### On the band gaps of crystals of space group P-1 that contain silicon

For 6 crystals of space group P-1 that contain silicon we list here the band gaps, which were obtained from calculations with r2SCAN, carried out in VASP. All structures had first been relaxed with PBEsol, and the present calculations were carried out on these relaxed structures. The mean atomic mass is listed alongside the calculated values, although it follows simply from the composition given by the formula. These results do not establish that each crystal can be made, since calculations of this kind cannot show that. Some of the crystals exist only on paper.

| crystal | mean atomic mass (u) | band gap (eV) |
|---|---|---|
| HfSi2GeO8 | 36 | 3.47 |
| Hf2SiGeO8 | 49 | 3.46 |
| Al2Fe3Si3 | 38 | 0.39 |
| Y4Al2Si4SnPb | 71 | 0.00 |
| VW2MoSi8 | 62 | 0.00 |
| SiGeSn2Se8 | 81 | 0.00 |

The band gap and the mean atomic mass tend to run in opposite directions: where the band gap is larger, the mean atomic mass is mostly lower. The tendency does not hold everywhere. Compared with Al2Fe3Si3, Hf2SiGeO8 has the larger band gap (3.46 eV against 0.39 eV) but a mean atomic mass that is higher, 49 u against 38 u. Among the 3 crystals that contain germanium, the band gap is 2.31 eV on average, while the remaining crystals give a mean of 0.13 eV.